For 12 point defects in crystals that contain germanium, the distance to the site's neighbours and change in volume per atom were calculated with r2SCAN using the unnamed plane-wave code, and the results are collected in the table below.

```
crystal     crystal structure                      defect  mean distance to neighbours (Å)  change in volume (%)
Fe2CoGe                 F-43m  Si-doped, cell of 32 atoms                           2.4235                 -0.75
Nb3Ge                   Pm-3n  Zr-doped, cell of 32 atoms                           3.0305                  0.79
Si2Ge3Sn                   Cm   P-doped, cell of 36 atoms                           2.3843                 -0.84
Si4GeC3                    Pm  Ga-doped, cell of 32 atoms                           2.1207                  0.65
ZnGeN2                   P3m1  Fe-doped, cell of 36 atoms                           1.9924                 -0.33
MgGeSnO5                 Amm2   F-doped, cell of 48 atoms                           2.1711                  1.72
Si2Ge13Sn                P3m1                    2.56% In                           2.5810                  0.86
Si2Ge9C                  P3m1  Sn-doped, cell of 36 atoms                           2.5699                  1.85
Mg2Ge            antifluorite  Ga-doped, cell of 48 atoms                           2.7091                 -0.36
Mo3Ge                   Pm-3n                     4.17% W                           2.8673                  0.06
SiGe6Sn5                 P31m  As-doped, cell of 36 atoms                           2.6707                  0.72
GeSnSb2Te5                 Cm  As-doped, cell of 36 atoms                           2.8389                 -0.93
```

At 1.85 %, the change in volume per atom of Sn-doped Si2Ge9C is the largest in the set. At the other end, As-doped GeSnSb2Te5 has a change in volume per atom of -0.93 %. Sorting by distance to the site's neighbours does not bring the change in volume per atom into any recognisable order.